We ran SevenNet-0+D3(BJ) calculations in SevenNet 0.13.0 for 17 films that contain indium and report their surface energy and mean nearest-neighbour distance in the following table.

```json
[
  {"crystal": "GaIn4Sb3As2(010)", "crystal structure": "Cm", "film": "6.7 Å", "surface energy (J/m²)": 0.5, "mean nearest-neighbour distance (Å)": 2.6490},
  {"crystal": "CaIn2P2(11-20)", "crystal structure": "P6_3/mmc", "film": "4.0 Å", "surface energy (J/m²)": 0.8, "mean nearest-neighbour distance (Å)": 2.5781},
  {"crystal": "InP(110)", "crystal structure": "zinc blende", "film": "12.5 Å", "surface energy (J/m²)": 0.7, "mean nearest-neighbour distance (Å)": 2.5307},
  {"crystal": "Ga2InAs3(010)", "crystal structure": "Imm2", "film": "12.2 Å", "surface energy (J/m²)": 0.7, "mean nearest-neighbour distance (Å)": 2.4771},
  {"crystal": "GaIn4P5(11-20)", "crystal structure": "R3m", "film": "6.2 Å", "surface energy (J/m²)": 0.8, "mean nearest-neighbour distance (Å)": 2.4753},
  {"crystal": "Al2InAs2P(010)", "crystal structure": "Cm", "film": "4.1 Å", "surface energy (J/m²)": 0.7, "mean nearest-neighbour distance (Å)": 2.3980},
  {"crystal": "Al2Ga2InP5(100)", "crystal structure": "Imm2", "film": "7.8 Å", "surface energy (J/m²)": 1.0, "mean nearest-neighbour distance (Å)": 2.3544},
  {"crystal": "AlGaInP3(010)", "crystal structure": "Cm", "film": "3.9 Å", "surface energy (J/m²)": 0.8, "mean nearest-neighbour distance (Å)": 2.3488},
  {"crystal": "Sc4InN5(010)", "crystal structure": "Immm", "film": "6.8 Å", "surface energy (J/m²)": 1.6, "mean nearest-neighbour distance (Å)": 2.2210},
  {"crystal": "Sc3AlIn2N6(100)", "crystal structure": "C2/m", "film": "6.8 Å", "surface energy (J/m²)": 1.1, "mean nearest-neighbour distance (Å)": 2.1383},
  {"crystal": "In2O3(0001)", "crystal structure": "R-3c", "film": "7.3 Å", "surface energy (J/m²)": 1.2, "mean nearest-neighbour distance (Å)": 2.0820},
  {"crystal": "ScAlInN3(11-20)", "crystal structure": "P3m1", "film": "6.2 Å", "surface energy (J/m²)": 2.0, "mean nearest-neighbour distance (Å)": 2.0041},
  {"crystal": "GaInO3(0001)", "crystal structure": "R-3", "film": "9.4 Å", "surface energy (J/m²)": 1.3, "mean nearest-neighbour distance (Å)": 1.9975},
  {"crystal": "AlInCdO4(11-20)", "crystal structure": "R3m", "film": "6.7 Å", "surface energy (J/m²)": 1.0, "mean nearest-neighbour distance (Å)": 1.9769},
  {"crystal": "AlGaIn2O6(11-20)", "crystal structure": "R-3", "film": "7.9 Å", "surface energy (J/m²)": 1.1, "mean nearest-neighbour distance (Å)": 1.9379},
  {"crystal": "InAlN2(110)", "crystal structure": "I-42d", "film": "6.7 Å", "surface energy (J/m²)": 2.0, "mean nearest-neighbour distance (Å)": 1.9094},
  {"crystal": "InCuO2(11-20)", "crystal structure": "P6_3/mmc", "film": "8.2 Å", "surface energy (J/m²)": 1.0, "mean nearest-neighbour distance (Å)": 1.9062}
]
```

In most cases, the crystal with the higher surface energy has the smaller mean nearest-neighbour distance. An example that does not fit is Sc4InN5(010), whose surface energy (1.6 J/m²) is higher than that of InCuO2(11-20) (1.0 J/m²), although its mean nearest-neighbour distance (2.2210 Å) is larger than that of InCuO2(11-20) (1.9062 Å).

Likewise, CaIn2P2(11-20) has a higher surface energy than Al2InAs2P(010), at 0.8 J/m² compared with 0.7 J/m², and still its mean nearest-neighbour distance is larger, with 2.5781 Å for CaIn2P2(11-20) against 2.3980 Å for Al2InAs2P(010). GaIn4Sb3As2(010) has the largest mean nearest-neighbour distance in the table, 2.6490 Å, and InCuO2(11-20) the smallest, 1.9062 Å.